For 12 crystals that contain nickel I ran WC calculations in FLEUR MaX-R8.1. The table gives the resulting densities of states near the Fermi level. The structures were relaxed beforehand with PBEsol. Unlike the other columns, the mean atomic mass needs no calculation. The formula gives it.

```
crystal            mean atomic mass (u)  DOS within 0.2 eV of the Fermi level (states/eV per atom)
GaNi2Sb (Pmn2_1)                   77.2                                                      0.317
Al4NiPt2Ir (Pmm2)                  93.6                                                      0.336
NiCuSn8 (C222)                    107.2                                                      0.390
InNiSn (P3m1)                      97.4                                                      0.437
HfNiRuSi2 (I-4m2)                  78.9                                                      0.451
Co2NiIrGe4 (Pm)                    82.4                                                      0.471
Co2NiSi3 (P4/mmm)                  43.5                                                      0.683
Hf2Ni (I4/mcm)                    138.6                                                      0.976
Ni4Mo (I4/m)                       66.1                                                      1.016
MnFeCo3Ni3 (P4mm)                  58.0                                                      1.233
NiMo2 (fluorite)                   83.5                                                      1.280
NiRh2 (I4/mmm)                     88.2                                                      1.715
```

There is no obvious link between the density of states near the Fermi level and the mean atomic mass in these data.